Below are the density, minimum direct gap and mean nearest-neighbour distance of 11 crystals of two elements. Each value was computed with AM05 in SIESTA 5.4.2.

| crystal | structure | density (g/cm³) | minimum direct gap (eV) | mean nearest-neighbour distance (Å) |
|---|---|---|---|---|
| BP | zinc blende | 2.949 | 3.314 | 1.9697 |
| Si3N4 | Fd-3m | 3.987 | 3.240 | 1.8111 |
| BaSe | rock salt | 5.033 | 2.475 | 3.2921 |
| SiO2 | rutile | 4.208 | 5.197 | 1.7667 |
| Sb2O3 | P-3m1 | 6.781 | 0.691 | 2.3014 |
| InF3 | R-3c | 5.021 | 3.849 | 2.1030 |
| Ga2Se3 | Imm2 | 4.890 | 0.603 | 2.4065 |
| AlAs | Pa-3 | 3.973 | 0.301 | 2.4375 |
| CsBr | CsCl type | 4.416 | 4.451 | 3.7319 |
| Li2Se | Pn-3m | 1.780 | 2.660 | 2.4137 |
| SrF2 | fluorite | 4.263 | 7.074 | 2.5141 |

The density ranges from 1.780 g/cm³ for Li2Se to 6.781 g/cm³ for Sb2O3. Here the mean nearest-neighbour distance and the density do not vary together in any recognizable way. Similar mean nearest-neighbour distances do not imply similar densities. AlAs has a mean nearest-neighbour distance of 2.4375 Å and Li2Se one of 2.4137 Å, yet their densities are 3.973 g/cm³ and 1.780 g/cm³.